### Distance to the site's neighbours, substitution energy and change in volume per atom of point defects in crystals that contain zirconium

I calculated the distance to the site's neighbours, substitution energy and change in volume per atom of 9 point defects in crystals that contain zirconium with MACE-MPA-0, using MACE, and collect the results in the table below.

```
crystal      crystal structure                      defect  mean distance to neighbours (Å)  substitution energy (eV)  change in volume (%)
SrZrAg2Te4                Cmm2  Ca-doped, cell of 32 atoms                            3.151                      -2.9                -3.183
ZrAl3                   I4/mmm  Sn-doped, cell of 32 atoms                            2.952                       0.9                 1.289
ZrB2                    P6/mmm  Ta-doped, cell of 24 atoms                            2.525                       0.7                -1.530
Zr2Hf2NbN5                 R3m   P-doped, cell of 40 atoms                            2.423                       1.9                 1.909
Zr2CN                   P4/mmm   O-doped, cell of 32 atoms                            2.381                      -2.0                 0.108
ZrHf3Nb4N8               P-6m2   B-doped, cell of 32 atoms                            2.269                       1.8                 1.082
ZrNbC2                    R-3m  Ti-doped, cell of 28 atoms                            2.244                      -0.4                -0.476
Zr2HfSnS2O6               Fmm2  Cu-doped, cell of 24 atoms                            2.124                       8.0                 5.155
Zr3Ge3N8                  R-3m   C-doped, cell of 28 atoms                            2.061                       2.1                 1.066
```

Crystals with a larger change in volume per atom tend to have a higher substitution energy as well, although the trend is not strict. This does not hold for Sn-doped ZrAl3 and C-doped Zr3Ge3N8. Although Sn-doped ZrAl3 has the larger change in volume per atom (1.289 % against 1.066 %), its substitution energy (0.9 eV) is lower than that of C-doped Zr3Ge3N8 (2.1 eV). I also find the opposite behaviour for O-doped Zr2CN and Ta-doped ZrB2, where the larger change in volume per atom belongs to O-doped Zr2CN (0.108 %, compared with -1.530 % for Ta-doped ZrB2) but the substitution energy of O-doped Zr2CN, -2.0 eV, is lower than the 0.7 eV obtained for Ta-doped ZrB2.

All defects are neutral, and their energies refer to atoms exchanged with the pure elements.